### Crystals of space group P4/mmm and their calculated volume per atom, density and formation energy

Table 1 gives calculated values of volume per atom, density and formation energy for 13 crystals of space group P4/mmm. The calculations used PET-MAD-S 1.6 and were run in UPET 0.3.1. The mean atomic mass is included for reference. It is obtained from the formula rather than computed.

```
crystal     volume per atom (Å³)  density (g/cm³)  formation energy (eV/atom)  mean atomic mass (u)
TiW3                      16.050           15.503                       −0.08                149.85
ZnInAg6                   17.528            9.798                       −0.02                103.43
ScAuTe2                   23.075            8.944                       −0.48                124.28
Pd2SiGe                   15.178            8.576                       −0.24                 78.39
ZrInCN                    12.776            7.540                       −0.33                 58.02
Ga2Cu                     15.176            7.404                       −0.10                 67.66
SnPbTeSe                  31.428            7.034                       −0.43                133.12
V2CN                       8.788            6.042                       −0.87                 31.98
AlPbS2F                   17.556            6.002                       −1.60                 63.46
MgZn3Pb2S6                21.045            5.439                       −0.70                 68.93
Sc2AlGaN4                 10.229            4.923                       −1.41                 30.33
Cs2AgSbI6                 43.972            4.746                       −1.08                125.69
SrMgH4                    12.282            2.613                       −0.31                 19.33
```

- ZnInAg6 shows the highest formation energy in the table, with −0.02 eV/atom. AlPbS2F lies at the other end, with −1.60 eV/atom.
- Where the density is higher, the formation energy is usually higher as well.
- A counterexample is found in V2CN and SrMgH4. With 6.042 g/cm³ against 2.613 g/cm³, V2CN has the higher density. With −0.87 eV/atom against −0.31 eV/atom, its formation energy is still lower than that of SrMgH4.
- V2CN and AlPbS2F have nearly the same density, 6.042 g/cm³ and 6.002 g/cm³. Their formation energies differ clearly, at −0.87 eV/atom and −1.60 eV/atom.